### Calculated elastic constant C12 and basal-plane lattice thermal conductivity at 300 K across crystals that contain boron

This table gathers 13 crystals that contain boron and gives the elastic constant C12 and basal-plane lattice thermal conductivity at 300 K of each, as PBEsol predicts them in Quantum ESPRESSO.

```
crystal	C12 (GPa)	basal-plane lattice thermal conductivity at 300 K (W/(m K))
LiGeBSe4 (I-4)	12.8	4.63
AgBO2 (I-42d)	137.8	7.63
GaInBP3 (P3m1)	55.5	9.27
InBN2 (I-42d)	143.7	29.37
InBN2 (P-4m2)	73.4	41.39
AlBAs2 (P3m1)	44.3	52.62
B4C3 (R-3m)	150.9	57.92
AlBAs2 (R3m)	42.6	59.57
AlBP2 (P3m1)	49.0	60.99
AlBP2 (P-4m2)	32.7	96.60
AlBAsN (R3m)	71.9	154.40
BN (wurtzite)	139.3	715.71
BAs (wurtzite)	59.2	983.15
```

B4C3 has the highest elastic constant C12 in the table, 150.9 GPa, while LiGeBSe4 has the lowest, 12.8 GPa. The elastic constant C12 and the basal-plane lattice thermal conductivity at 300 K show no clear relation in this table. With an elastic constant C12 of 137.8 GPa against 139.3 GPa, AgBO2 and BN look alike, yet their basal-plane lattice thermal conductivities at 300 K differ clearly: 7.63 W/(m K) for AgBO2, 715.71 W/(m K) for BN.